We report here the Debye temperature and mean nearest-neighbour distance of 11 crystals that contain selenium, as calculated at the PET-OMAD-S+D3(BJ) level in UPET. Mean atomic masses were computed from the chemical formulae and do not depend on the calculations.

| crystal | elastic Debye temperature (K) | mean atomic mass (u) | mean nearest-neighbour distance (Å) |
|---|---|---|---|
| MgZnCd2Se4 (Amm2) | 202 | 78.8 | 2.4945 |
| Zn6Te2Se3S (C2) | 258 | 76.4 | 2.3966 |
| LiGaSeS (P2/m) | 336 | 46.9 | 2.5137 |
| NaVSeS (P-6m2) | 435 | 46.2 | 2.4828 |
| Mg2Cd2Te3Se (Fmm2) | 160 | 91.9 | 2.6430 |
| Zn7Se3S4 (R3m) | 309 | 58.8 | 2.3255 |
| HfSe2 (Pa-3) | 217 | 112.1 | 2.6462 |
| Cd4SeS3 (P-43m) | 193 | 78.1 | 2.5156 |
| ZnCd3Se4 (Cm) | 187 | 89.8 | 2.5124 |
| Zn6TeSe3S2 (C2) | 278 | 68.4 | 2.3536 |
| ZrHf3Si4Se4 (I4mm) | 405 | 87.9 | 2.6341 |

The highest Debye temperature in the table is that of NaVSeS (435 K), and the lowest is that of Mg2Cd2Te3Se (160 K). The mean atomic mass broadly decreases as the Debye temperature increases across the table. The comparison of ZrHf3Si4Se4 with Zn6Te2Se3S runs counter to this trend. Although ZrHf3Si4Se4 has the higher Debye temperature of the two (405 K against 258 K), its mean atomic mass is higher (87.9 u against 76.4 u). Averaged over the 4 crystals that contain cadmium, the Debye temperature is 186 K. For the other crystals the mean is 320 K.